The volume per atom and density below are computed values. We got them with PBE in VASP 6.6.1, for 7 crystals of space group P-4m2. One column doesn't come from the calculations: the mean atomic mass. You get that from the formula.

| crystal | volume per atom (Å³) | mean atomic mass (u) | density (g/cm³) |
|---|---|---|---|
| CdPb3Te2 | 32.8 | 164.9 | 8.4 |
| InRu2 | 17.4 | 105.7 | 10.1 |
| Ge3Te2O | 21.9 | 81.5 | 6.2 |
| Be3Te4 | 25.1 | 76.8 | 5.1 |
| Cd2SO | 21.2 | 68.2 | 5.4 |
| Ca2Se | 33.1 | 53.0 | 2.7 |
| Si5C3 | 12.3 | 22.1 | 3.0 |

Now compare the density with the mean atomic mass. A higher density mostly comes with a higher mean atomic mass. But look at InRu2 and CdPb3Te2. InRu2 has the higher density, 10.1 g/cm³ against 8.4 g/cm³. Yet its mean atomic mass is lower: 105.7 u against 164.9 u. Density is mean atomic mass divided by volume per atom. CdPb3Te2 has the heavier atoms. But its atoms take 32.8 Å³ each, and those of InRu2 take 17.4 Å³. The extra room more than makes up for the mass. That is why CdPb3Te2 is less dense.